### Calculated Young's modulus and bulk modulus of crystals of space group Im-3m

For 7 crystals of space group Im-3m, the Young's modulus and bulk modulus were calculated with PBEsol, using VASP 6.6.1, and are collected in the following table.

| crystal | Young's modulus (GPa) | bulk modulus (GPa) |
|---|---|---|
| Al4Co3Os | 328 | 208 |
| Al4CoRu3 | 288 | 212 |
| SrCa4La3 | 34 | 23 |
| Cs3RbF4 | 32 | 32 |
| Cs3RbCl4 | 28 | 19 |
| Cs3RbBr4 | 24 | 16 |
| Cs3RbI4 | 20 | 13 |

- The bulk modulus and the Young's modulus broadly rise together: the crystals with a higher bulk modulus mostly have a higher Young's modulus.
- This does not hold for Al4CoRu3 and Al4Co3Os. The bulk modulus of Al4CoRu3 is higher (212 GPa against 208 GPa), but its Young's modulus is lower, at 288 GPa against 328 GPa.
- The highest bulk modulus in the table is found for Al4CoRu3 (212 GPa), and the lowest for Cs3RbI4 (13 GPa).